# Band gaps of crystals of space group P3m1 that contain tellurium

The band gaps of 8 crystals of space group P3m1 that contain tellurium in this table come from r2SCAN+D3(BJ) calculations in VASP. Before these calculations, each structure was relaxed with r2SCAN. The mean atomic mass is not a calculated result. It follows from the formula.

\begin{tabular}{lrr}
\hline
crystal & band gap (eV) & mean atomic mass (u) \\
\hline
Hg6TeSe3S2 & 0.0 & 136.01 \\
ZnCdHgTe3 & 0.5 & 126.86 \\
Hg4Sn2TeS5 & 0.0 & 110.64 \\
Zn5PbTe6 & 0.7 & 108.31 \\
Zn2TeSe & 1.0 & 84.33 \\
Zn4TeSe2S & 0.9 & 72.39 \\
Zn6TeSe3S2 & 0.8 & 68.41 \\
Mg6TeSe3S2 & 2.0 & 47.87 \\
\hline
\end{tabular}

Crystals with a larger band gap mostly have a lower mean atomic mass. An exception: Zn2TeSe has a larger band gap than Zn6TeSe3S2 (1.0 eV against 0.8 eV), while its mean atomic mass is higher (84.33 u against 68.41 u). Averaged over the 3 crystals that contain mercury, the band gap is 0.2 eV. The remaining crystals average 1.1 eV.